## Effective hole mass and effective electron mass for crystals that contain aluminium

The table below lists the effective hole mass and effective electron mass of 18 crystals that contain aluminium, calculated with r2SCAN in GPAW 26.7.0. Structural relaxation preceded the calculations and was done with PBE. The mean atomic mass is not a result of the calculations but follows directly from the formula.

```
crystal        structure  hole mass (mₑ)  mean atomic mass (u)  electron mass (mₑ)
Al2GaSbAs2         I-4m2             0.2                 65.88                0.09
Al8AsP7             Pmm2             0.4                 31.72                0.32
AlGa4P5              I-4             0.3                 46.07                0.33
Al5GaN6               R3             0.7                 24.06                0.29
Al5BN6                R3             0.7                 19.15                0.35
Li2AlGaO4         C222_1             2.7                 21.82                0.45
YAlN2               P3m1             1.8                 35.98                0.32
AlAgTe2            I-42d             0.3                 97.51                0.13
Al2GaInO6             R3             1.9                 33.45                0.32
Al3AsP2             Pmm2             0.4                 36.30                0.31
ScAlGa2N4           P3m1             0.6                 33.43                0.24
AlGa2SbAs2            Cm             0.1                 73.01                0.06
Al2GaBAs4             Pm             0.2                 54.27                0.20
GaAlP2             P-4m2             0.3                 39.66                0.49
Al2GaAsP2             Cm             0.3                 43.43                0.34
AlGaSbAs             R3m             0.1                 73.35                0.10
Al2GaIn3As4P2         C2             0.2                 69.15                0.08
YAlO3               R-3c             1.0                 32.78                1.05
```

On the whole, the mean atomic mass runs against the effective electron mass, with a larger effective electron mass usually accompanied by a lower mean atomic mass. This does not hold for GaAlP2 and Al5GaN6. The effective electron mass of GaAlP2 is larger (0.49 mₑ against 0.29 mₑ), while its mean atomic mass is higher (39.66 u against 24.06 u).